## Elastic constant C13 and bulk modulus of crystals that contain titanium

This table gives elastic constant C13 and bulk modulus for 19 crystals that contain titanium, all values calculated with PBE in the unnamed plane-wave code.

| crystal | structure | C13 (GPa) | bulk modulus (GPa) |
|---|---|---|---|
| Ti2AlN3 | P6_3mc | 133.2 | 190.9 |
| Ti2AlNi2P | R3m | 83.5 | 143.1 |
| TiNbAlC | P6_3mc | 89.2 | 158.9 |
| SrTiO3 | I4/mcm | 109.8 | 167.5 |
| Ti2CuAg | P4mm | 104.5 | 122.6 |
| TiSnPb2O6 | P4mm | 75.6 | 84.8 |
| Sr2TiNbO6 | P4/mmm | 88.7 | 170.8 |
| TiSnPb2O6 | P4/mmm | 104.5 | 159.3 |
| LaTi2CuO6 | P4/mmm | 134.6 | 184.5 |
| ZrTi2Pb3O9 | P4mm | 51.3 | 58.6 |
| Na2TiMoO6 | P4/mmm | 70.2 | 169.3 |
| HfTiAlCuO6 | R3 | 91.8 | 170.1 |
| TiO2 | P3_221 | 65.6 | 74.3 |
| Ti3Si3N8 | P-6 | 109.7 | 179.5 |
| TiZnSeC | R3m | 26.1 | 54.2 |
| TiIn2MoO6 | P4/mmm | 109.3 | 164.5 |
| Ti2AlCuO6 | R3 | 105.2 | 186.2 |
| Ca2ZrTiO6 | P4/mmm | 83.2 | 164.6 |
| TiAlCu | P3m1 | 69.5 | 105.7 |

TiZnSeC has the lowest elastic constant C13 (26.1 GPa), and LaTi2CuO6 the highest (134.6 GPa). Bulk modulus and elastic constant C13 tend to rise together, a higher bulk modulus mostly going with a higher elastic constant C13. Na2TiMoO6 departs from this: its bulk modulus is higher than that of Ti2CuAg (169.3 GPa against 122.6 GPa), yet its elastic constant C13 is lower (70.2 GPa against 104.5 GPa).